### Films with (10-11) faces: maximum atomic spin moment, mean nearest-neighbour distance and surface energy

This table gives the maximum atomic spin moment, mean nearest-neighbour distance and surface energy of 8 films with (10-11) faces. The figures were calculated, using PBEsol within the unnamed code.

```
crystal	crystal structure	film	max. spin moment of an atom (μB)	mean nearest-neighbour distance (Å)	surface energy (J/m²)
Mn2ZnO6(10-11)	P-31m	11.9 Å	2.1	1.793	0.5
CoAs2O6(10-11)	P-31m	6.1 Å	2.5	1.806	0.9
Gd2SeO2(10-11)	P-3m1	12.0 Å	6.8	2.337	1.5
Fe2O3(10-11)	R-3c	5.8 Å	2.1	1.805	1.7
CrB2(10-11)	P6/mmm	5.8 Å	0.0	1.831	1.7
VCo6Ge6(10-11)	P6/mmm	11.2 Å	1.1	2.367	1.8
Ni4Pd(10-11)	R-3m	4.4 Å	0.9	2.363	2.4
CoRh(10-11)	R-3m	4.5 Å	1.9	2.429	2.5
```

There is a tendency, rather than a strict rule, for a higher surface energy to accompany a larger mean nearest-neighbour distance. Compare Fe2O3(10-11) with Gd2SeO2(10-11). The surface energy is 1.7 J/m² for Fe2O3(10-11) and 1.5 J/m² for Gd2SeO2(10-11), so Fe2O3(10-11) has the higher surface energy, but its mean nearest-neighbour distance is smaller: 1.805 Å against 2.337 Å. Of the crystals in the table, 4 contain oxygen. Their surface energy averages 1.1 J/m², against 2.1 J/m² for the others.